For this report I calculated the formation energy, mean nearest-neighbour distance, net spin moment per atom and band gap of 6 crystals that contain sulfur, using PBE in Quantum ESPRESSO, and the results are gathered in the table below.

```json
[
  {"crystal": "TiCrS3", "structure": "R3c", "formation energy (eV/atom)": -1.0288, "mean nearest-neighbour distance (Å)": 2.3937, "net moment per atom (μB)": 0.4, "band gap (eV)": 0.0},
  {"crystal": "NaVS2", "structure": "R3m", "formation energy (eV/atom)": -1.0177, "mean nearest-neighbour distance (Å)": 2.5545, "net moment per atom (μB)": 0.5, "band gap (eV)": 0.0},
  {"crystal": "MnZn4S5", "structure": "P3m1", "formation energy (eV/atom)": -0.7575, "mean nearest-neighbour distance (Å)": 2.3632, "net moment per atom (μB)": 0.5, "band gap (eV)": 0.4},
  {"crystal": "Cr4FeCuS8", "structure": "F-43m", "formation energy (eV/atom)": -0.6183, "mean nearest-neighbour distance (Å)": 2.3102, "net moment per atom (μB)": 1.1, "band gap (eV)": 0.0},
  {"crystal": "Mn2NiS4", "structure": "spinel", "formation energy (eV/atom)": -0.6150, "mean nearest-neighbour distance (Å)": 2.2259, "net moment per atom (μB)": 0.7, "band gap (eV)": 0.0},
  {"crystal": "TlCo2S2", "structure": "I4/mmm", "formation energy (eV/atom)": -0.3333, "mean nearest-neighbour distance (Å)": 2.4392, "net moment per atom (μB)": 0.4, "band gap (eV)": 0.0}
]
```

NaVS2 comes out with the largest mean nearest-neighbour distance in the table, 2.5545 Å, whilst Mn2NiS4 has the smallest mean nearest-neighbour distance, 2.2259 Å. There is a general tendency for the mean nearest-neighbour distance to be smaller where the net spin moment per atom is larger. NaVS2 goes against this. Its net spin moment per atom is larger than that of TiCrS3 (0.5 μB against 0.4 μB), yet its mean nearest-neighbour distance is larger (2.5545 Å against 2.3937 Å).